Calculated surface energy and mean nearest-neighbour distance of films with (0001) faces

The following table contains calculated surface energy and mean nearest-neighbour distance for 11 films with (0001) faces. The calculations used PBEsol as implemented in GPAW.

| crystal | crystal structure | film | surface energy (J/m²) | mean nearest-neighbour distance (Å) |
|---|---|---|---|---|
| BaSn3(0001) | P6_3/mmc | 10.8 Å | 0.4 | 3.14 |
| WMo2(0001) | CdI2 type | 8.2 Å | 3.5 | 2.57 |
| TiTa2(0001) | P-3m1 | 8.5 Å | 2.9 | 2.66 |
| Zr(0001) | P6/mmm | 11.4 Å | 2.2 | 2.95 |
| Lu2S3(0001) | R-3c | 9.0 Å | 0.2 | 2.60 |
| HfTi3(0001) | P6_3/mmc | 9.3 Å | 2.1 | 2.76 |
| Rh2O3(0001) | R-3c | 9.2 Å | 1.5 | 1.97 |
| Cu3Sn(0001) | P6_3/mmc | 8.5 Å | 1.1 | 2.61 |
| SiO2(0001) | P3_221 | 10.9 Å | 2.3 | 1.61 |
| InC(0001) | P6_3/mmc | 12.5 Å | 0.5 | 2.22 |
| CrSi2(0001) | P6_222 | 6.3 Å | 2.2 | 2.40 |

The surface energy is highest for WMo2(0001), at 3.5 J/m², and lowest for Lu2S3(0001), at 0.2 J/m². No clear relation between the mean nearest-neighbour distance and the surface energy is apparent in the table.